Calculated layer spacing and density of states near the Fermi level for sheets that contain scandium

For 9 sheets that contain scandium, the table gives the layer spacing and density of states near the Fermi level as calculated with PBE+D3(BJ) using VASP.

| crystal | form | layer spacing (Å) | DOS within 0.2 eV of the Fermi level (states/eV per atom) |
|---|---|---|---|
| ScSbTe2S | 3 layers | 9.670 | 0.212 |
| Sc4CCl4O | 2 layers | 8.807 | 0.308 |
| ScNbSe4 | 2 layers | 5.981 | 0.172 |
| ScNbS4 | 3 layers | 5.598 | 0.119 |
| ScNbPTe2 | 2 layers | 9.710 | 0.703 |
| ScNbSe2S2 | 2 layers | 6.089 | 0.180 |
| ScCuAsCl | 2 layers | 7.037 | 0.949 |
| ScNbPS2 | 2 layers | 8.776 | 0.435 |
| ScPd5I2 | 2 layers | 9.755 | 0.494 |

The density of states near the Fermi level ranges from 0.119 states/eV per atom for ScNbS4 to 0.949 states/eV per atom for ScCuAsCl. Where the layer spacing is larger, the density of states near the Fermi level is usually higher as well. One exception is ScSbTe2S. It has a larger layer spacing than ScCuAsCl, 9.670 Å against 7.037 Å, but a lower density of states near the Fermi level, 0.212 states/eV per atom against 0.949 states/eV per atom.